The static permittivity and elastic constant C44 given here for 11 crystals of space group P-3m1 are computed values. They come from PBEsol calculations carried out with VASP 6.6.1.

```
crystal     static relative permittivity  C44 (GPa)
Sc2Al3InN6                          29.7      136.6
Sc2O3                               25.9       98.2
LuYO3                               19.2       93.3
Lu2SeO2                             13.6       88.1
Y2InN3                              43.0       81.9
Sr3SeO2                             19.9       51.4
SrCa2S3                             11.7       47.3
Mg3P2                               21.0       33.1
BaNa2S2                              9.9       24.6
Na2AgI3                              9.8       12.3
CsRbI2                               5.5        7.6
```

The elastic constant C44 of Sc2Al3InN6 is the highest in this set, at 136.6 GPa. At the other end, CsRbI2 has an elastic constant C44 of 7.6 GPa. In this table, static permittivity and elastic constant C44 mostly rise together. A few crystals may depart from this. Compare Mg3P2 with Lu2SeO2. The static permittivity is 21.0 for Mg3P2 and 13.6 for Lu2SeO2. The elastic constant C44, however, is 33.1 GPa for Mg3P2 and 88.1 GPa for Lu2SeO2, so that of Mg3P2 is lower. Y2InN3 and Sc2O3 likewise depart from the tendency. Of the two, Y2InN3 has the higher static permittivity (43.0 against 25.9). Its elastic constant C44 (81.9 GPa) is still lower than that of Sc2O3 (98.2 GPa).